### The outward shift of the neighbours, maximum shift of a host atom and defect formation energy of scandium vacancies

Using VASP at the r2SCAN level, we calculated the outward shift of the neighbours, maximum shift of a host atom and defect formation energy of 11 scandium vacancies. The table summarizes the results.

```
crystal,crystal structure,defect,mean outward shift of neighbours (Å),max. shift of a host atom (Å),defect formation energy (eV)
Sc2GaInO6,R3,"Sc vacancy (site 2 of 2), cell of 39 atoms",0.180,0.259,14.1
Sc5InN6,P-3m1,"Sc vacancy (site 1 of 3), cell of 35 atoms",0.157,0.160,10.2
YSc2N3,C2/m,"Sc vacancy (site 1 of 2), cell of 23 atoms",0.146,0.164,10.1
Sc5GaN6,C2/m,"Sc vacancy (site 1 of 3), cell of 35 atoms",0.114,0.141,10.0
Sc3InN4,Pm-3m,"Sc vacancy, cell of 31 atoms",0.137,0.139,9.6
ScInN2,P3m1,"Sc vacancy (site 2 of 3), cell of 35 atoms",0.147,0.148,9.6
ScAlN2,R3m,"Sc vacancy, cell of 27 atoms",0.097,0.249,9.3
YSc2InN4,Pmmm,"Sc vacancy, cell of 31 atoms",0.182,0.202,9.2
MgSc2S4,spinel,"Sc vacancy, cell of 27 atoms",0.246,0.882,8.7
ScN,zinc blende,"Sc vacancy, cell of 31 atoms",0.326,0.326,6.1
ScAl2,cubic Laves,"Sc vacancy, cell of 23 atoms",0.015,0.118,2.5
```

With 0.882 Å, the Sc vacancy in MgSc2S4 shows the largest maximum shift of a host atom. The Sc vacancy in ScAl2 shows the smallest, with 0.118 Å. In most cases, the outward shift of the neighbours is larger where the maximum shift of a host atom is larger. The Sc vacancy in ScAlN2 departs from this trend: its maximum shift of a host atom of 0.249 Å exceeds the 0.148 Å of the Sc vacancy in ScInN2, yet its outward shift of the neighbours of 0.097 Å is smaller than the 0.147 Å of the Sc vacancy in ScInN2.